The table lists the minimum optical phonon frequency, maximum zone-centre phonon frequency without LO shift and volume per atom of 10 crystals of two elements, calculated with PBEsol in GPAW.

| crystal | structure | min. optical phonon at Γ (cm⁻¹) | max. phonon at Γ, no LO shift (cm⁻¹) | volume per atom (Å³) |
|---|---|---|---|---|
| NbH2 | fluorite | 1127 | 1306.5 | 7.65 |
| NbAl3 | I4/mmm | 174 | 360.4 | 15.68 |
| AgW3 | Fm-3m | 95 | 167.1 | 15.92 |
| SnO2 | P3_221 | 96 | 759.8 | 16.48 |
| Li3Sb | Fm-3m | 179 | 344.2 | 17.23 |
| Zn3Sn | Cu3Au type | 26 | 155.3 | 17.35 |
| WS2 | P4_2/mnm | −59 | 492.6 | 18.01 |
| AlCd2 | I4/mmm | 90 | 272.2 | 20.23 |
| SiGe | Pm | 63 | 474.1 | 21.44 |
| K3As | Fm-3m | 66 | 123.9 | 32.20 |

The volume per atom ranges from 7.65 Å³ for NbH2 to 32.20 Å³ for K3As. In most cases, a crystal whose minimum optical phonon frequency is higher has a smaller volume per atom. K3As and WS2 run against this tendency. K3As has the higher minimum optical phonon frequency, 66 cm⁻¹ against −59 cm⁻¹, but its volume per atom, 32.20 Å³, is larger than the 18.01 Å³ of WS2. The same deviation also occurs for Li3Sb and AgW3. With 179 cm⁻¹, Li3Sb has the higher minimum optical phonon frequency of the two (AgW3: 95 cm⁻¹), yet its volume per atom of 17.23 Å³ is larger than the 15.92 Å³ of AgW3. Imaginary phonon frequencies are listed in the table as negative numbers. Where one occurs, the structure is unstable in the given form.